This table covers 16 crystals of three elements. Its columns give the mean nearest-neighbour distance and formation energy, computed with PBEsol using VASP.

```
crystal   structure  mean nearest-neighbour distance (Å)  formation energy (eV/atom)
HfTi3Si4     P2_1/m                                2.492                      -0.852
LiZn2Rh     Heusler                                2.572                      -0.383
Sr2CoAg      P4/mmm                                3.158                       0.259
YGa2N3        P-3m1                                2.200                      -0.638
LaYO3         P-6m2                                2.322                      -3.357
TaFe2W      Heusler                                2.599                       0.000
Sn2Pb3S5       C2/m                                2.884                      -0.511
YHf2B6         R-3m                                2.059                      -0.920
SrHf3O6      P4/mmm                                2.182                      -2.791
Th2SeN2      I4/mmm                                2.535                      -1.980
ZrSnS4         Cmmm                                2.509                      -0.871
TaNbN        P4/nmm                                2.202                      -0.841
Cu2AuSn        Cmcm                                2.685                      -0.054
Al5GeSn2       P3m1                                2.732                       0.168
Zr3Hf4N7       R-3m                                2.242                      -1.982
Co3NiSi8       Cmmm                                2.294                      -0.576
```

Sr2CoAg has the highest formation energy here, 0.259 eV/atom. LaYO3 has the lowest, -3.357 eV/atom. The mean nearest-neighbour distance and the formation energy tend to move together. A larger mean nearest-neighbour distance usually comes with a higher formation energy. There can be exceptions. Not every pair follows this. For Th2SeN2, the mean nearest-neighbour distance is 2.535 Å, above the 2.200 Å of YGa2N3. But the formation energy of Th2SeN2 is -1.980 eV/atom, which is lower than the -0.638 eV/atom of YGa2N3.